A table of distance to the site's neighbours and gap between filled and empty levels for nickel-doped crystals

For 10 nickel-doped crystals, the distance to the site's neighbours and gap between filled and empty levels were calculated with r2SCAN in the unnamed code, and the table gathers the results.

```
crystal     crystal structure                      defect  mean distance to neighbours (Å)  gap between filled and empty levels (eV)
SiN2                     Pa-3  Ni-doped, cell of 48 atoms                            1.925                                       2.1
LiSiBO4                   I-4  Ni-doped, cell of 35 atoms                            1.809                                       1.7
GeO2                 P4_12_12  Ni-doped, cell of 24 atoms                            1.786                                       0.8
Mg2ZnCd3O6                 Cm  Ni-doped, cell of 24 atoms                            1.963                                       0.2
Si                       Cmcm  Ni-doped, cell of 36 atoms                            2.271                                       0.1
RhP2                   P2_1/c  Ni-doped, cell of 36 atoms                            2.316                                       0.0
Co3IrSi4                   R3  Ni-doped, cell of 32 atoms                            2.534                                       0.0
InCuSe2                 I-42d  Ni-doped, cell of 32 atoms                            2.365                                       0.0
Ge                   P6_3/mmc  Ni-doped, cell of 32 atoms                            2.285                                       0.0
ZnSnP2                  I-42d  Ni-doped, cell of 40 atoms                            2.242                                       0.0
```

As a rule, though not without exceptions, the gap between filled and empty levels is smaller where the distance to the site's neighbours is larger. One pair that goes against it is Ni-doped SiN2 and Ni-doped GeO2. Although Ni-doped SiN2 has the larger distance to the site's neighbours, 1.925 Å compared with 1.786 Å, its gap between filled and empty levels of 2.1 eV is larger than the 0.8 eV of Ni-doped GeO2. Similar distances to the site's neighbours, 1.809 Å for Ni-doped LiSiBO4 and 1.786 Å for Ni-doped GeO2, go here with clearly different gaps between filled and empty levels, 1.7 eV and 0.8 eV.